# The density and volume per atom of crystals of space group C2/m

Below, the density and volume per atom of 12 crystals of space group C2/m are shown. These values were obtained from PBEsol calculations in VASP. Unlike the other columns, the mean atomic mass is taken from the formula. No calculation is needed for it.

```
crystal	density (g/cm³)	volume per atom (Å³)	mean atomic mass (u)
AuBi	12.8	26.31	203
Cu	9.3	11.36	64
NbSb2	8.4	22.16	112
TiO	5.1	10.45	32
Al3Cu2	4.7	14.55	42
CrBr2	4.3	27.13	71
NaI	3.6	35.02	75
CaY	3.1	34.30	64
Sr	2.8	51.54	88
Al	2.8	16.20	27
Na	1.1	36.37	23
K	0.9	73.49	39
```

The density and the volume per atom tend to move in opposite directions. A higher density is mostly found with a smaller volume per atom. AuBi is an exception. Its density is higher than that of TiO (12.8 g/cm³ against 5.1 g/cm³). Yet its volume per atom, 26.31 Å³, is larger than that of TiO, 10.45 Å³. Why is AuBi denser than TiO despite a larger volume per atom? The mean atomic mass is 203 u for AuBi and 32 u for TiO. Density equals this mass divided by the volume per atom, so the higher mass of AuBi explains the result. CrBr2 and Al also go against the tendency. CrBr2 has the higher density (4.3 g/cm³ against 2.8 g/cm³). Yet its volume per atom is larger than that of Al: 27.13 Å³ against 16.20 Å³. A larger volume per atom is found for CrBr2 than for Al. Even so, CrBr2 is denser. Density is the mean atomic mass divided by the volume per atom, and the mean atomic mass of CrBr2 is 71 u, against 27 u for Al. The heavier atoms are the reason. The density ranges from 0.9 g/cm³ for K to 12.8 g/cm³ for AuBi.